# Crystals of four elements: density, volume per atom and formation energy

The data cover 8 crystals of four elements. Their density, volume per atom and formation energy were computed in SevenNet at the SevenNet-0 level. The mean atomic mass was taken from the formula, not from the calculations.

| crystal | structure | density (g/cm³) | mean atomic mass (u) | volume per atom (Å³) | formation energy (eV/atom) |
|---|---|---|---|---|---|
| ZrHf2SiO8 | Pmmm | 7.11 | 50 | 11.768 | −3.11 |
| BaHfAl2O6 | Imm2 | 6.92 | 47 | 11.176 | −2.97 |
| MgTi2GeO6 | R3 | 4.24 | 29 | 11.307 | −2.56 |
| NaLiAs2F12 | R-3m | 2.76 | 25 | 15.313 | −2.33 |
| Mg3Zn2CdO6 | P31m | 4.39 | 34 | 12.988 | −1.99 |
| Cs2CuAsCl6 | Fm-3m | 3.77 | 62 | 27.175 | −1.24 |
| LaNiHgSi | Cmmm | 8.45 | 107 | 20.953 | −0.51 |
| NiPtSiGe | Pm | 10.13 | 89 | 14.520 | −0.51 |

Among these crystals, the volume per atom is largest for Cs2CuAsCl6 (27.175 Å³). It is smallest for BaHfAl2O6 (11.176 Å³). In most cases, the crystal with the higher formation energy also has the larger volume per atom. Some pairs break this pattern. NiPtSiGe and Cs2CuAsCl6 go against this tendency. NiPtSiGe has the higher formation energy of the two (−0.51 eV/atom against −1.24 eV/atom). Yet its volume per atom is smaller (14.520 Å³ against 27.175 Å³). The 4 crystals that contain oxygen have a mean volume per atom of 11.810 Å³. The other crystals have a mean of 19.490 Å³.